# Computed values for crystals of space group Cmcm: phonon-limited resistivity at 300 K and Drude plasma energy

The following table contains the phonon-limited resistivity at 300 K and Drude plasma energy of 14 crystals of space group Cmcm. None of the values are measured. They were obtained from calculations with PBEsol in the unnamed code.

| crystal | resistivity from phonons at 300 K (μΩ cm) | Drude plasma energy (eV) |
|---|---|---|
| SrSi | 38 | 2.6 |
| TiNi | 34 | 2.8 |
| ZrSi2 | 16 | 3.6 |
| YGe | 25 | 3.8 |
| Pt2W | 21 | 3.8 |
| ZrAl | 35 | 4.3 |
| NbP | 29 | 4.6 |
| TiB | 14 | 4.6 |
| TaSi2 | 38 | 4.7 |
| NiCu2 | 3 | 5.1 |
| ScSi2 | 15 | 5.4 |
| Cu2Pt | 4 | 5.5 |
| MoB | 12 | 6.9 |
| Ag2Au | 3 | 8.0 |

In general, the Drude plasma energy is lower where the phonon-limited resistivity at 300 K is higher, with some exceptions. Not every pair follows this rule. With 38 μΩ cm against 16 μΩ cm, TaSi2 has a higher phonon-limited resistivity at 300 K than ZrSi2, but its Drude plasma energy is higher: 4.7 eV compared with 3.6 eV.